Calculations with r2SCAN in GPAW 26.7.0 gave the mean nearest-neighbour distance and band gap listed here for 13 sheets that contain platinum.

```
crystal        mean nearest-neighbour distance (Å)  band gap (eV)
Nb2Pt2Te4SeS3                                2.520          0.000
NbPtTe2Se2                                   2.593          0.000
ZrTiPt2Te4Se4                                2.572          0.413
Pt2Te2SeS                                    2.539          1.118
PtTeSe                                       2.593          1.150
ZrPt3SeS7                                    2.410          1.222
Pt3SnSe6S2                                   2.477          1.234
Pt2SnSe6                                     2.532          1.258
Tl2Pt4Bi3I3                                  2.761          1.382
Tl2Pt4Bi3Br3                                 2.716          1.520
Tl2Pt4Bi3Cl3                                 2.653          1.599
PtSn3S8                                      2.473          1.779
PtS2                                         2.389          2.035
```

Nb2Pt2Te4SeS3 and Pt2SnSe6 show that a similar mean nearest-neighbour distance need not mean a similar band gap. The mean nearest-neighbour distances are 2.520 Å and 2.532 Å, the band gaps 0.000 eV and 1.258 eV. No clear connection between the mean nearest-neighbour distance and the band gap appears in these data. The 5 crystals that contain tellurium have a mean band gap of 0.536 eV, the others one of 1.504 eV.